For 14 point defects in crystals that contain silicon, the distance to the site's neighbours, change in volume per atom and maximum gap near the Fermi level were computed with HSE06 in the unnamed plane-wave code. The table shows them.

| crystal | crystal structure | defect | mean distance to neighbours (Å) | change in volume (%) | max. gap near the Fermi level (eV) |
|---|---|---|---|---|---|
| MgSiO3 | Cmcm | Ge-doped, cell of 30 atoms | 1.8800 | 2.10 | 6.45 |
| ZnSiO3 | R-3 | 7.14% Sn | 2.0104 | 2.16 | 5.56 |
| Si3N4 | P6_3/m | 16.7% Pb | 2.0526 | 9.60 | 3.12 |
| SiN2 | Pa-3 | Cl-doped, cell of 48 atoms | 2.0680 | 2.30 | 2.86 |
| SiC | P6_3mc | 3.12% In | 2.1144 | 1.55 | 1.81 |
| CaSiO3 | cubic perovskite | Se-doped, cell of 40 atoms | 2.1757 | 6.39 | 3.95 |
| SrCu2SiS4 | I-42m | Ge-doped, cell of 32 atoms | 2.2067 | 0.88 | 2.35 |
| MgSiN2 | Pna2_1 | Ge-doped, cell of 32 atoms | 2.2215 | 6.14 | 2.01 |
| CdSiP2 | I-42d | Mo-doped, cell of 40 atoms | 2.3743 | -1.00 | 1.34 |
| Cu2SiS3 | Cmc2_1 | Ag-doped, cell of 36 atoms | 2.5062 | 1.65 | 2.51 |
| ZnAg2SiS4 | Pc | Cd-doped, cell of 32 atoms | 2.5227 | 1.66 | 2.82 |
| CuAgHgSiSe4 | I-4 | Zn-doped, cell of 32 atoms | 2.5571 | -1.39 | 1.05 |
| WSi2 | P6_222 | 2.78% Sn | 2.6969 | 1.25 | 0.38 |
| BaSi2 | Pnma | 6.25% Cl | 3.1463 | 0.74 | 0.52 |

The distance to the site's neighbours ranges from 1.8800 Å for Ge-doped MgSiO3 to 3.1463 Å for BaSi2 with 6.25% Cl. As a tendency, a larger distance to the site's neighbours goes with a smaller maximum gap near the Fermi level. Not every pair follows the tendency. Cd-doped ZnAg2SiS4 has a larger distance to the site's neighbours than SiC with 3.12% In (2.5227 Å against 2.1144 Å), yet its maximum gap near the Fermi level of 2.82 eV is larger than the 1.81 eV of SiC with 3.12% In. Averaged over the 3 crystals that contain oxygen, the distance to the site's neighbours is 2.0220 Å, against 2.4061 Å for the rest.